Crystals that contain sulfur: net spin moments per atom

This section reports the net spin moments per atom of 10 crystals that contain sulfur. The values were computed at the AM05 level using SIESTA. Structural relaxation preceded these calculations and was done with PBEsol. Mean atomic masses are taken from the formula of each crystal.

| crystal | mean atomic mass (u) | net moment per atom (μB) |
|---|---|---|
| CrAgS2 (C2/m) | 56.0 | 0.00 |
| MnCdSeS (R3m) | 69.6 | 0.00 |
| Zr2HfTiS8 (Pmm2) | 55.4 | 0.01 |
| CrCuS2 (R3m) | 44.9 | 0.75 |
| FeCu3Se2S2 (Cmm2) | 58.6 | 0.38 |
| TiCr2S4 (C2/m) | 40.0 | 0.84 |
| CrCdSeS (R3m) | 68.9 | 0.00 |
| VS2 (Pa-3) | 38.4 | 0.46 |
| VS2 (Imma) | 38.4 | 0.31 |
| GaMo4S8 (F-43m) | 54.6 | 0.00 |

The table shows a tendency for the net spin moment per atom to decrease as the mean atomic mass increases. The tendency does not hold for FeCu3Se2S2 and GaMo4S8. Of the two, FeCu3Se2S2 has the higher mean atomic mass, at 58.6 u compared with 54.6 u. Its net spin moment per atom, however, is larger: 0.38 μB compared with 0.00 μB. CrCuS2 and VS2 (Imma) form a second exception. CrCuS2 has the higher mean atomic mass of the two, at 44.9 u against 38.4 u. Its net spin moment per atom, however, is larger than that of VS2 (Imma), at 0.75 μB against 0.31 μB.